# Maximum gap near the Fermi level and maximum atomic spin moment across a set of point defects in crystals that contain silicon

The entries of the following table give the maximum gap near the Fermi level and maximum atomic spin moment of 8 point defects in crystals that contain silicon, as computed with r2SCAN+D3(BJ) in VASP 6.6.1. Structural relaxation had been carried out with PBEsol before the properties were calculated.

```
crystal   crystal structure                                      defect  max. gap near the Fermi level (eV)  max. spin moment of an atom (μB)
Si3N4                P6_3/m     far pair of C dopants, cell of 28 atoms                                2.36                              0.39
Si5SnC6                  R3                  Bi-doped, cell of 48 atoms                                1.65                              0.10
SiO2                     C2  Si vacancy (site 1 of 3), cell of 23 atoms                                3.82                              0.87
Si2GeN4                  Pm  Ge vacancy (site 2 of 2), cell of 27 atoms                                2.63                              0.75
Ge2SiN4                  Pm  Ge vacancy (site 4 of 4), cell of 27 atoms                                1.92                              0.73
Si5GeN8                  Pm                                      20% Sb                                0.59                              0.28
Si3Ge3N8                 Pm  Si vacancy (site 1 of 3), cell of 27 atoms                                1.94                              0.75
In2Si2O7               C2/m                  Bi-doped, cell of 33 atoms                                1.49                              0.26
```

The two ends of the range in maximum gap near the Fermi level are marked by the Si vacancy in SiO2, with 3.82 eV, and by Si5GeN8 with 20% Sb, with 0.59 eV. On the whole, the maximum gap near the Fermi level follows the maximum atomic spin moment, with crystals of larger maximum atomic spin moment mostly showing a larger maximum gap near the Fermi level. The trend does not hold for every pair. For Si5GeN8 with 20% Sb the maximum atomic spin moment is 0.28 μB, larger than the 0.10 μB of Bi-doped Si5SnC6, but the maximum gap near the Fermi level of Si5GeN8 with 20% Sb is 0.59 eV, which is smaller than the 1.65 eV found for Bi-doped Si5SnC6.